Covered here: 17 crystals of space group P2/m, each with its density of states near the Fermi level, volume per atom and density as calculated by r2SCAN in VASP.

```
crystal,DOS within 0.2 eV of the Fermi level (states/eV per atom),volume per atom (Å³),density (g/cm³)
TiWCN,0.5,10.0,10.723
TiTaNb2C4,0.3,11.0,8.755
HfTa2NbC4,0.3,11.5,12.350
Al3Co2Ag,0.5,13.1,6.484
AlCu,0.3,13.2,5.704
Ti5Si3Ge2,0.5,14.9,5.234
CoAsS,0.5,14.9,6.167
Ti3Nb2Ru5,0.6,15.0,9.257
AlWMo2,0.6,15.5,10.773
Ti2NbSi2Ge,0.5,15.6,5.646
AlAg,0.3,16.4,6.835
Zr2TaNbSi4,0.6,18.2,6.481
CoNiAu2Sn4,0.5,19.4,10.540
CuAu3Sn4,0.3,21.9,10.686
Lu4Sb2AsP,0.1,24.9,8.741
SrCaN,0.3,27.0,2.907
WSnTe4,0.5,30.7,7.334
```

Comparing density with volume per atom across the entries reveals no clear pattern. Dividing mean atomic mass by volume per atom gives density. The factor 1.6605 converts u per Å³ into g/cm³. TiTaNb2C4 and Lu4Sb2AsP have nearly the same density (8.755 g/cm³ and 8.741 g/cm³) but clearly different volume per atom: 11.0 Å³ against 24.9 Å³. Mean density: 10.609 g/cm³ for the 3 crystals that contain carbon, 7.342 g/cm³ for the others. Among all entries, HfTa2NbC4 shows the highest density (12.350 g/cm³) and SrCaN the lowest (2.907 g/cm³).